### Defect formation energy and maximum gap near the Fermi level of point defects in crystals that contain gallium

Given below are defect formation energy and maximum gap near the Fermi level of 10 point defects in crystals that contain gallium, as calculated with PBEsol using VASP.

| crystal | crystal structure | defect | defect formation energy (eV) | max. gap near the Fermi level (eV) |
|---|---|---|---|---|
| Ga3AlN4 | P-43m | Al-on-Ga antisite, cell of 32 atoms | -1.74 | 2.381 |
| YAl6GaIn4N12 | P1 | Ga-on-In antisite (site 1 of 4), cell of 24 atoms | -1.00 | 1.717 |
| Al3Ga2Sb5 | Imm2 | Al-on-Ga antisite, cell of 30 atoms | 0.02 | 0.867 |
| Ga6SbAsP4 | C222 | As-on-P antisite (site 2 of 2), cell of 48 atoms | 0.13 | 0.731 |
| Ga2AsP | P3m1 | As-on-P antisite (site 3 of 3), cell of 36 atoms | 0.16 | 0.892 |
| GaInTeSe | – | Ga vacancy, sheet, cell of 35 atoms | 1.13 | 0.406 |
| GaB2Sb2As | Imm2 | B-on-Ga antisite, cell of 30 atoms | 1.14 | 0.529 |
| Al4Ga3InN8 | Pm | Ga-on-Al antisite (site 1 of 4), cell of 32 atoms | 1.73 | 2.111 |
| ZnGa2S4 | I-4 | S interstitial, cell of 36 atoms | 1.94 | 1.835 |
| Al3GaO6 | Cm | O vacancy (site 2 of 6), cell of 29 atoms | 5.94 | 3.024 |

No clear relation between the defect formation energy and the maximum gap near the Fermi level is seen in this table. The defects carry no charge. Atoms are exchanged with the pure elements in the energies given.